The table below lists the ionisation energy, band gap and electron affinity of 10 films with (100) faces, all calculated with r2SCAN in the unnamed code. The atomic positions and cell shapes had already been relaxed with PBE before the present calculations.

| crystal | crystal structure | film | ionisation energy (eV) | band gap (eV) | electron affinity (eV) |
|---|---|---|---|---|---|
| MgZn3Cd2O6(100) | C2 | 10.1 Å | 5.90 | 1.346 | 4.6 |
| BiSbSe3(100) | Pnma | 17.4 Å | 5.53 | 1.183 | 4.3 |
| SrCaTi2O6(100) | I-42m | 5.5 Å | 5.85 | 3.553 | 2.3 |
| KLaHf2O6(100) | Imm2 | 11.7 Å | 6.16 | 4.212 | 2.0 |
| Li3PSe2S2(100) | P-42_1m | 12.3 Å | 6.21 | 2.247 | 4.0 |
| Si2GeC(100) | Pmn2_1 | 10.0 Å | 5.03 | 0.509 | 4.5 |
| TiWO5(100) | Pmn2_1 | 9.5 Å | 6.91 | 1.519 | 5.4 |
| GaIn2As2N(100) | Imm2 | 7.8 Å | 5.15 | 0.985 | 4.2 |
| In5AsN4(100) | Imm2 | 5.5 Å | 5.12 | 0.602 | 4.5 |
| Sr2ZrHfO6(100) | I4/m | 11.6 Å | 6.18 | 4.374 | 1.8 |

The largest band gap in the table belongs to Sr2ZrHfO6(100) (4.374 eV), the smallest to Si2GeC(100) (0.509 eV). If the crystals are compared in pairs, the one with the larger band gap mostly has the higher ionisation energy too. KLaHf2O6(100) and TiWO5(100) go against this trend. KLaHf2O6(100) has the larger band gap of the two (4.212 eV against 1.519 eV), yet its ionisation energy, 6.16 eV, is lower than that of TiWO5(100), 6.91 eV. Among the entries, 5 crystals contain oxygen. Their band gap averages 3.001 eV, while the others average 1.105 eV.